# Crystals that contain oxygen: formation energy and shear modulus

Here, 12 crystals that contain oxygen are listed with their formation energy and shear modulus. Each value was computed with PBEsol in the unnamed code. The calculations say nothing about whether a crystal can be made. Some of the crystals in this list are only on paper.

| crystal | structure | formation energy (eV/atom) | shear modulus (GPa) |
|---|---|---|---|
| HfSnO4 | Cmmm | −2.6192 | 96 |
| SiGe2SnO8 | Cmm2 | −1.9385 | 130 |
| Cd2SeO | P-4m2 | −0.7346 | 14 |
| WSiGe2O8 | Cmm2 | −1.9345 | 130 |
| LuScSi2O7 | C2 | −3.2595 | 68 |
| Mg3ZnSn2O8 | R-3m | −2.0980 | 61 |
| Ba3SnO5 | I4/mcm | −2.3789 | 35 |
| Sn2PbO4 | P4_2/mbc | −1.1305 | 14 |
| LaCe2O3 | P-3m1 | −2.9397 | 83 |
| AlInO3 | R32 | −2.2774 | 90 |
| MgZnO2 | Pmn2_1 | −2.0388 | 35 |
| ZrO2 | I4/m | −3.3710 | 39 |

A mean shear modulus of 109 GPa is found for the 3 crystals that contain silicon. The remaining crystals give a mean of 52 GPa. In this table, the shear modulus and the formation energy are not clearly related.